The table below lists the mean nearest-neighbour distance, net spin moment per atom and density of 10 crystals of space group P-4m2, all calculated with PBEsol in VASP.

```
crystal      mean nearest-neighbour distance (Å)  net moment per atom (μB)  density (g/cm³)
Fe2Co3Pt3                                   2.57                      1.47             14.4
Fe2Co3Pd3                                   2.55                      1.47             10.2
Fe2Co3Ni3                                   2.45                      1.47              9.1
FeCo3Pt4                                    2.57                      1.14             16.1
Mn2Co3Ni3                                   2.44                      1.05              9.2
Fe2Co2Ni7Cu                                 2.43                      1.03              9.2
Sc2MnFeSi2                                  2.49                      0.49              4.7
CeIn3Ag2Rh                                  2.79                      0.11              8.7
In2Co3Ni3C2                                 2.06                      0.03              9.2
MgMn3S4                                     2.34                      0.00              3.3
```

The mean net spin moment per atom is 1.09 μB among the 7 crystals that contain cobalt and 0.20 μB among the rest. A higher density is usually found in the crystals with a larger net spin moment per atom, although not in every case. Compare Fe2Co3Pd3 with FeCo3Pt4. Although Fe2Co3Pd3 has a larger net spin moment per atom (1.47 μB versus 1.14 μB), its density is lower (10.2 g/cm³ versus 16.1 g/cm³).